Distance to the site's neighbours and change in volume per atom across point defects in crystals that contain selenium

Below are calculated values of the distance to the site's neighbours and change in volume per atom for 6 point defects in crystals that contain selenium. The method throughout was GFN1-xTB, run in tblite.

| crystal | crystal structure | defect | mean distance to neighbours (Å) | change in volume (%) |
|---|---|---|---|---|
| WMoSe2S2 | Pm | 25% N | 2.00 | -1.862 |
| Mo3Se4 | R-3 | 6.25% Te | 2.77 | 0.317 |
| WMoSe3S | Pmn2_1 | 16.7% P | 2.49 | -2.601 |
| ZrSe2 | P2_1/c | 25% Ta | 2.68 | -7.381 |
| W3MoSe4S4 | P-6m2 | Cl-doped, cell of 36 atoms | 2.78 | 0.230 |
| BeSe | wurtzite | As-doped, −3% biaxial strain in the (0001) plane, cell of 36 atoms | 2.20 | 0.241 |

No obvious pattern links the change in volume per atom of these crystals to their distance to the site's neighbours.